## Elastic constant C13, Debye temperature, elastic constant C44 and elastic constant C33 of crystals of three elements

The table below lists elastic constant C13, Debye temperature, elastic constant C44 and elastic constant C33 for 12 crystals of three elements, calculated with MACE-MPA-0 in MACE 0.3.16.

```
crystal               C13 (GPa)  elastic Debye temperature (K)  C44 (GPa)  C33 (GPa)
Sc4AlN5 (I4/m)            122.8                         886.76        169        380
Sc2AlN3 (P-3m1)            86.8                         878.60        134        471
Ti2FeRu (P4/mmm)          102.4                         509.79         78        378
In2CO (P4/mmm)            104.3                         371.19         77        264
Ti2CuAg (P4mm)            102.8                         313.20         77        102
Zr3Ta2Si3 (P6_3/mcm)       72.1                         407.43         63        334
Hf3NbO8 (P4/mmm)          107.3                         489.98         52        564
MnPtBi (P4_2/mmc)          65.4                         175.42         18        155
KGdTe2 (R-3m)              17.6                         173.73         16         44
CdSnS3 (R-3)               36.6                         209.91          8         89
CaTeO4 (P6_222)            29.2                         283.34          7         99
Mg2PCl (R3m)               13.6                         244.15          7         37
```

There is a tendency for elastic constant C33 and elastic constant C13 to go up together, with some exceptions. Sc2AlN3 and In2CO go against this tendency. Sc2AlN3 has the higher elastic constant C33 (471 GPa against 264 GPa), yet its elastic constant C13 is lower (86.8 GPa against 104.3 GPa). Of all entries, Sc4AlN5 shows the highest elastic constant C13 (122.8 GPa) and Mg2PCl the lowest (13.6 GPa).